# Minimum direct gaps across a set of crystals that contain zirconium

Using GPAW 26.7.0 with PBE, the minimum direct gaps were calculated for 9 crystals that contain zirconium. The table below shows what came out. These calculations did not relax the structures themselves. The structures had already been relaxed with PBE+D3(BJ). Unlike the other columns, the mean atomic mass needs no calculation of this kind. We can work it out from the formula alone.

| crystal | mean atomic mass (u) | minimum direct gap (eV) |
|---|---|---|
| CaLi2ZrO4 (P-3m1) | 26 | 0.453 |
| ZrHfS4 (C2/m) | 66 | 0.721 |
| ZrSn3Se4S4 (P3m1) | 74 | 0.898 |
| Zr3HfSe6S2 (Pm) | 83 | 0.263 |
| ZrHf3Se4S4 (P3m1) | 89 | 0.560 |
| ZrHfSe3S (P3m1) | 90 | 0.837 |
| ZrHf2Se5S (P3m1) | 97 | 0.883 |
| ZrHf2Se6 (P-3m1) | 102 | 1.030 |
| ZrHf3Se8 (C2/m) | 105 | 0.295 |

In this table, the minimum direct gap and the mean atomic mass do not seem to be related in any clear way.